Below are calculated values of the density, band gap and formation energy for 11 crystals of space group Cmc2_1. The method is LDA, and the program is VASP. The band gaps here come from LDA. Such values are usually smaller than measured ones. The volumes here come from LDA. They are usually slightly smaller than measured, which makes the densities slightly too high.

```
crystal     density (g/cm³)  band gap (eV)  formation energy (eV/atom)
Na2SiO3                2.75            4.0                       -2.65
LaTaO4                 8.06            3.3                       -3.63
MgZrTiO5               4.20            3.3                       -3.50
Na2GeO3                3.49            3.1                       -2.07
MgTiSnO5               4.71            3.0                       -2.81
LaSbO4                 6.78            2.4                       -2.74
CsHgSbS3               5.58            1.2                       -0.62
CsHgSbSe2S             6.14            0.9                       -0.56
Si2Ge3Sn               4.71            0.1                        0.04
TiNbMn2Fe2             8.41            0.0                       -0.32
WP2                    9.47            0.0                       -0.50
```

The density is highest for WP2, with 9.47 g/cm³. It is lowest for Na2SiO3, with 2.75 g/cm³. The table shows an inverse link. A higher density mostly comes with a smaller band gap. LaTaO4 and Si2Ge3Sn go against this tendency. The density of LaTaO4 is higher, 8.06 g/cm³ against 4.71 g/cm³. Yet its band gap is larger, 3.3 eV against 0.1 eV. The mean density is 5.00 g/cm³ for the 6 crystals that contain oxygen. It is 6.86 g/cm³ for the remaining crystals.